For 8 crystals that contain zirconium, the following table gives the mean nearest-neighbour distance, minimum direct gap and effective electron mass as calculated with PBE in GPAW 26.7.0.

| crystal | structure | mean nearest-neighbour distance (Å) | minimum direct gap (eV) | electron mass (mₑ) |
|---|---|---|---|---|
| Ca2ZrPbO6 | P4/mmm | 2.242 | 2.230 | 0.32 |
| ZrGeO3 | Amm2 | 1.956 | 3.038 | 0.59 |
| K2ZrZnS4 | F-43m | 2.830 | 1.693 | 0.50 |
| ZrHfSe4 | Pmmn | 2.685 | 0.288 | 0.49 |
| ZrSnPb2O6 | P4/mmm | 2.231 | 2.376 | 0.29 |
| Zr3GeO8 | I-42m | 1.962 | 4.164 | 1.15 |
| BaZr2PbO6 | Amm2 | 2.174 | 3.816 | 0.66 |
| SrZrO3 | Amm2 | 2.172 | 3.747 | 0.67 |

The minimum direct gap and the mean nearest-neighbour distance largely run against each other: a larger minimum direct gap usually comes with a smaller mean nearest-neighbour distance. Compared with ZrGeO3, BaZr2PbO6 has a larger minimum direct gap, 3.816 eV against 3.038 eV, but a mean nearest-neighbour distance that is larger, 2.174 Å against 1.956 Å. The mean nearest-neighbour distance is largest for K2ZrZnS4, at 2.830 Å, and smallest for ZrGeO3, at 1.956 Å.